Results for films with (010) faces: density of states near the Fermi level and work function

We calculate the density of states near the Fermi level and work function of 7 films with (010) faces with WC, using GPAW 26.7.0, and collect the results in the table below. The crystal structures stem from an earlier relaxation with r2SCAN.

| crystal | crystal structure | film | DOS within 0.2 eV of the Fermi level (states/eV per atom) | work function (eV) |
|---|---|---|---|---|
| CuAsS(010) | Pnma | 7.5 Å | 0.309 | 5.1 |
| PdPtSi2(010) | Pmc2_1 | 18.0 Å | 0.434 | 4.8 |
| Nb4As3P(010) | Cm | 6.8 Å | 0.498 | 4.1 |
| ZrHfN2(010) | C2/m | 4.7 Å | 0.629 | 3.6 |
| IrGe(010) | Pnma | 3.6 Å | 0.654 | 4.7 |
| VCrAs2(010) | Pmc2_1 | 18.5 Å | 0.710 | 3.5 |
| TiSi(010) | Cmmm | 8.3 Å | 0.868 | 3.6 |

The table shows a tendency for the work function to decrease as the density of states near the Fermi level increases. A comparison of IrGe(010) and Nb4As3P(010) runs against this tendency. IrGe(010) has the higher density of states near the Fermi level of the two (0.654 states/eV per atom against 0.498 states/eV per atom), while its work function (4.7 eV) is larger than that of Nb4As3P(010) (4.1 eV). TiSi(010) has the highest density of states near the Fermi level in the table (0.868 states/eV per atom), and CuAsS(010) has the lowest density of states near the Fermi level (0.309 states/eV per atom).